Films with (11-20) faces: work function and density of states near the Fermi level

The table lists the work function and density of states near the Fermi level of 9 films with (11-20) faces, calculated with LDA in VASP 6.6.1. Structural relaxation had been carried out beforehand with r2SCAN.

```
crystal         crystal structure   film  work function (eV)  DOS within 0.2 eV of the Fermi level (states/eV per atom)
MoB2(11-20)                P6/mmm  4.5 Å               5.481                                                        0.6
LiMoC2(11-20)                R-3m  4.6 Å               5.025                                                        0.5
MoSiC2(11-20)                P3m1  9.3 Å               4.830                                                        0.4
VGe2(11-20)                P6_222  4.0 Å               4.729                                                        0.7
CuAuSn2(11-20)               P312  3.7 Å               4.620                                                        0.4
AgPtBi2(11-20)              P-3m1  8.9 Å               4.601                                                        0.5
ThPd2H2(11-20)             P6/mmm  9.2 Å               4.223                                                        0.5
ZrBeB(11-20)                P-6m2  8.5 Å               3.965                                                        0.5
ThPb(11-20)                  R-3m  8.7 Å               3.468                                                        0.8
```

The density of states near the Fermi level does not follow the work function in any evident way in these data. The 3 crystals that contain molybdenum have a mean work function of 5.112 eV. The others average 4.268 eV. The work function ranges from 3.468 eV for ThPb(11-20) to 5.481 eV for MoB2(11-20).